Table of distance to the site's neighbours, change in volume per atom and substitution energy: bismuth-doped crystals

For each of 7 bismuth-doped crystals, the table lists the distance to the site's neighbours, change in volume per atom and substitution energy. These are computed values, obtained with r2SCAN as implemented in VASP 6.6.1.

| crystal | crystal structure | defect | mean distance to neighbours (Å) | change in volume (%) | substitution energy (eV) |
|---|---|---|---|---|---|
| ZrGeO4 | I4_1/a | Bi-doped, cell of 24 atoms | 2.0969 | 5.61 | 3.94 |
| Mg2InSbN4 | Pmn2_1 | Bi-doped, cell of 32 atoms | 2.1159 | 1.23 | 2.06 |
| SiGe2Sn3N8 | Imm2 | Bi-doped, cell of 28 atoms | 2.2920 | 4.59 | 3.43 |
| Si7Sn | Amm2 | Bi-doped, cell of 32 atoms | 2.6292 | 0.32 | 1.11 |
| ZnAlGaS4 | I-4 | Bi-doped, cell of 35 atoms | 2.7562 | 4.81 | 3.47 |
| RuTe2 | Pa-3 | Bi-doped, cell of 24 atoms | 2.7675 | 0.74 | 1.38 |
| MgTe | NiAs type | Bi-doped, cell of 48 atoms | 2.9903 | 0.36 | 2.61 |

No crystal in the table exceeds the change in volume per atom of Bi-doped ZrGeO4, which is 5.61 %, and none falls below that of Bi-doped Si7Sn, which is 0.32 %. There is a tendency for the change in volume per atom to be larger when the substitution energy is higher. Compare Bi-doped MgTe with Bi-doped Mg2InSbN4. The substitution energy of Bi-doped MgTe is higher (2.61 eV against 2.06 eV), while its change in volume per atom is smaller (0.36 % against 1.23 %), contrary to the tendency.